Calculated change in volume per atom and distance to the site's neighbours for sulfur-doped crystals that contain tellurium

With PBE in VASP, the change in volume per atom and distance to the site's neighbours were calculated for 11 sulfur-doped crystals that contain tellurium. The results are listed in the table.

```
crystal,crystal structure,defect,change in volume (%),mean distance to neighbours (Å)
Zn3CdTeSe3,Pmm2,"S-doped, cell of 32 atoms",-0.89,2.4947
Cd2TeSe,R3m,"S-doped, cell of 28 atoms",-0.92,2.6249
Cd5Te4Se,Cm,"S-doped, cell of 30 atoms",-2.16,2.6132
MgCdTe2,P-4m2,"S-doped, cell of 32 atoms",-2.26,2.5731
Ge2SnTe2Se,P3m1,"S-doped, cell of 24 atoms",-1.89,2.5274
Pd3PtTe4Se4,P3m1,"S-doped, cell of 36 atoms",-0.50,2.5061
FeTe2,Pnnm,"S-doped, cell of 24 atoms",-2.14,2.4096
PtTeSe,P3m1,"S-doped, cell of 27 atoms",-0.48,2.4939
Sb2As2Te5Se,Cm,"S-doped, cell of 30 atoms",0.14,3.0959
CsCaYTe3,Cmcm,"S-doped, cell of 36 atoms",-1.52,2.7771
PdTeSe,P3m1,"S-doped, cell of 27 atoms",-0.66,2.5007
```

The distance to the site's neighbours and the change in volume per atom are not related in any clear way here.